### Calculated change in volume per atom, distance to the site's neighbours and substitution energy of point defects in crystals that contain sulfur

Here we compare 10 point defects in crystals that contain sulfur by their change in volume per atom, distance to the site's neighbours and substitution energy. The values are not measured but calculated, with PBEsol in the unnamed plane-wave code.

| crystal | crystal structure | defect | change in volume (%) | mean distance to neighbours (Å) | substitution energy (eV) |
|---|---|---|---|---|---|
| Nb3S4 | P6_3/m | P-doped, cell of 28 atoms | 0.3 | 2.51 | 0.532 |
| Mg2SeS | P-4m2 | Cl-doped, cell of 32 atoms | 0.7 | 2.64 | 0.961 |
| Cu2GeS3 | Imm2 | P-doped, cell of 30 atoms | 0.1 | 2.22 | 0.974 |
| CuSbS2 | Pnma | Ti-doped, cell of 32 atoms | 0.6 | 2.36 | −0.779 |
| CdCu2GeS4 | Pmn2_1 | Bi-doped, cell of 32 atoms | 3.2 | 2.62 | 1.473 |
| Cd2TeS | P3m1 | Mn-doped, +3% biaxial strain in the (0001) plane, cell of 36 atoms | −0.6 | 2.56 | 0.777 |
| CuInS2 | P-4m2 | Cd-doped, cell of 32 atoms | −0.2 | 2.50 | 0.278 |
| Sb4SeS5 | P2_1/m | P-doped, cell of 40 atoms | −0.9 | 2.59 | 1.508 |
| HgS | zinc blende | P-doped, cell of 32 atoms | −0.4 | 2.44 | 1.188 |
| Cu2PS4 | I-42m | Se-doped, cell of 56 atoms | 0.7 | 2.26 | 2.338 |

There is no obvious connection here between change in volume per atom and substitution energy. The mean change in volume per atom is 0.9 % for the 5 crystals that contain copper and −0.2 % for the rest of the table. Of all the crystals listed, Bi-doped CdCu2GeS4 has the largest change in volume per atom (3.2 %) and P-doped Sb4SeS5 the smallest (−0.9 %).

The defects are neutral, and their energies refer to atoms exchanged with the pure elements.